## Computed Debye temperature, bulk modulus, lattice parameter a and density across crystals of space group Fm-3m that contain oxygen

For 9 crystals of space group Fm-3m that contain oxygen, the Debye temperature, bulk modulus, lattice parameter a and density were calculated with MACE-MPA-0+D3(BJ) using MACE 0.3.16. The results are given below.

```
crystal    elastic Debye temperature (K)  bulk modulus (GPa)   a (Å)  density (g/cm³)
Ba2TaBiO6                          339.8               139.3  8.6565            7.788
Ba2YbSbO6                          366.5                98.8  8.4931            7.215
Ba2LaSbO6                          384.1               122.1  8.6853            6.400
Sr2SnPbO6                          428.9               135.1  8.3536            6.804
RbLiTa2O6                          567.9               190.1  7.9951            7.152
Sr2TiSnO6                          586.7               162.4  7.9882            5.705
TiCd2SiO6                          598.7               204.6  7.4349            6.412
BaCaTi2O6                          678.5               186.2  7.8802            5.011
SrMgTi2O6                          696.8               186.1  7.7436            4.344
```

At 696.8 K, the Debye temperature of SrMgTi2O6 is the highest in the set. That of Ba2TaBiO6, 339.8 K, is the lowest. Crystals with a larger lattice parameter a tend to have a lower Debye temperature. The tendency does not hold for Ba2LaSbO6 and Ba2TaBiO6. The lattice parameter a of Ba2LaSbO6 is larger, 8.6853 Å against 8.6565 Å, but its Debye temperature, 384.1 K, is higher than that of Ba2TaBiO6, 339.8 K. The 4 crystals that contain titanium have a mean Debye temperature of 640.2 K, the others one of 417.4 K.